**Computed band gap, density, lattice parameter a and formation energy of crystals of space group Imma**

Here are the calculated band gap, density, lattice parameter a and formation energy for 9 crystals of space group Imma, obtained with PBEsol in ABINIT 10.8.3.

| crystal | band gap (eV) | density (g/cm³) | a (Å) | formation energy (eV/atom) |
|---|---|---|---|---|
| PtSnTe4 | 0.0 | 7.497 | 7.904 | −0.20 |
| Y2HfTiO7 | 3.0 | 6.432 | 7.223 | −3.54 |
| PtSnS4 | 0.6 | 5.572 | 7.111 | −0.45 |
| AlGaH6 | 1.0 | 1.793 | 6.438 | 0.10 |
| MgScGaO4 | 3.4 | 4.324 | 5.987 | −2.75 |
| SrZrO3 | 3.6 | 5.505 | 5.793 | −3.38 |
| AuPt | 0.0 | 20.310 | 5.662 | 0.05 |
| LaAlO3 | 3.7 | 6.603 | 5.334 | −3.42 |
| LuAlO3 | 4.5 | 8.407 | 5.158 | −3.35 |

On the whole, the formation energy is lower where the band gap is larger. Not every pair follows the tendency. LuAlO3 has a larger band gap than Y2HfTiO7 (4.5 eV against 3.0 eV), yet its formation energy of −3.35 eV/atom is higher than the −3.54 eV/atom of Y2HfTiO7. Band gaps calculated with PBEsol are usually smaller than measured ones.